A table of nitrogen interstitials in crystals that contain nitrogen with maximum shift of a host atom, maximum atomic spin moment and maximum gap near the Fermi level

Here are 9 nitrogen interstitials in crystals that contain nitrogen. We calculated their maximum shift of a host atom, maximum atomic spin moment and maximum gap near the Fermi level with r2SCAN, using VASP.

```
crystal     crystal structure                            defect  max. shift of a host atom (Å)  max. spin moment of an atom (μB)  max. gap near the Fermi level (eV)
InAlN2                   P3m1  N interstitial, cell of 37 atoms                            0.6                               0.4                                 0.4
Al2GaIn3N6                 Cm  N interstitial, cell of 25 atoms                            0.7                               0.4                                 0.7
SrMg2N2                  P4mm  N interstitial, cell of 31 atoms                            0.8                               0.3                                 0.8
ScAlInN3                 P3m1  N interstitial, cell of 49 atoms                            0.7                               0.4                                 0.8
Na3BN2                 P2_1/c  N interstitial, cell of 25 atoms                            0.3                               0.4                                 1.3
Si5Ge7N16                  P1  N interstitial, cell of 29 atoms                            0.5                               0.3                                 1.6
KH2N                   P2_1/m  N interstitial, cell of 33 atoms                            1.0                               0.3                                 1.8
Al4InN5                  R-3m  N interstitial, cell of 41 atoms                            0.7                               0.2                                 2.5
Al2GaN3                 P-3m1  N interstitial, cell of 25 atoms                            0.6                               0.2                                 2.9
```

Now compare the maximum atomic spin moment with the maximum gap near the Fermi level. A larger maximum atomic spin moment mostly comes with a smaller maximum gap near the Fermi level. But look at the N interstitial in Na3BN2 and the N interstitial in SrMg2N2. The N interstitial in Na3BN2 has the larger maximum atomic spin moment, 0.4 μB against 0.3 μB. Yet its maximum gap near the Fermi level is larger: 1.3 eV against 0.8 eV. Which crystal has the largest maximum gap near the Fermi level? That's the N interstitial in Al2GaN3, at 2.9 eV. The smallest belongs to the N interstitial in InAlN2, at 0.4 eV.